Calculations with HSE06 in the unnamed code gave lattice parameter c and mean nearest-neighbour distance for 7 crystals of space group R3c. The table collects the results.

\begin{tabular}{lrr}
\hline
crystal & c (Å) & mean nearest-neighbour distance (Å) \\
\hline
LiTaSe3 & 17.5838 & 2.47 \\
YInO3 & 14.7906 & 2.15 \\
InBiO3 & 14.7603 & 2.13 \\
NaTaO3 & 13.6253 & 2.03 \\
ScCrO3 & 13.6928 & 1.99 \\
ZnGeO3 & 13.0546 & 1.89 \\
TiZnO3 & 13.7286 & 1.88 \\
\hline
\end{tabular}

The mean nearest-neighbour distance is largest for LiTaSe3 (2.47 Å). It is smallest for TiZnO3 (1.88 Å). The table shows a tendency. As the lattice parameter c grows, the mean nearest-neighbour distance mostly grows as well. Compare TiZnO3 with NaTaO3. The lattice parameter c of TiZnO3 is larger: 13.7286 Å against 13.6253 Å. The mean nearest-neighbour distance of TiZnO3 is smaller: 1.88 Å against 2.03 Å.